**Crystals of space group I4/m that contain nitrogen and their formation energy, volume per atom and lattice parameter c**

The table lists the formation energy, volume per atom and lattice parameter c of 13 crystals of space group I4/m that contain nitrogen. All values were calculated with PBEsol in VASP 6.6.1.

| crystal | formation energy (eV/atom) | volume per atom (Å³) | c (Å) |
|---|---|---|---|
| HfTi4N5 | −1.940 | 9.8 | 4.28 |
| YIn4N5 | −0.277 | 12.9 | 4.76 |
| Nb4VN5 | −1.202 | 10.2 | 4.32 |
| YAl4N5 | −1.287 | 9.7 | 4.42 |
| ZrHf4N5 | −1.980 | 11.4 | 4.51 |
| Zr4HfN5 | −1.976 | 11.7 | 4.54 |
| TaNb4N5 | −1.217 | 10.5 | 4.35 |
| Sc4InN5 | −1.616 | 11.5 | 4.50 |
| Sc4GaN5 | −1.664 | 10.9 | 4.45 |
| ZrTi4N5 | −1.913 | 9.9 | 4.30 |
| Sc4AlN5 | −1.873 | 10.7 | 4.43 |
| Nb4CN4 | −1.026 | 11.3 | 4.22 |
| YSc4N5 | −2.008 | 11.8 | 4.57 |

YIn4N5 has the largest lattice parameter c in the table, 4.76 Å. Nb4CN4 has the smallest lattice parameter c, 4.22 Å. There is a positive tendency. Where the volume per atom is larger, the lattice parameter c is mostly larger too.

Compare Nb4CN4 and YAl4N5. The volume per atom of Nb4CN4 is larger: 11.3 Å³ against 9.7 Å³. But its lattice parameter c is smaller: 4.22 Å against 4.42 Å. One element moves down its group in the series Sc4AlN5 4.43 Å, Sc4GaN5 4.45 Å, Sc4InN5 4.50 Å. The lattice parameter c increases at every step. Of the crystals listed, 3 contain yttrium. Mean lattice parameter c: 4.58 Å. Mean for the remainder: 4.39 Å.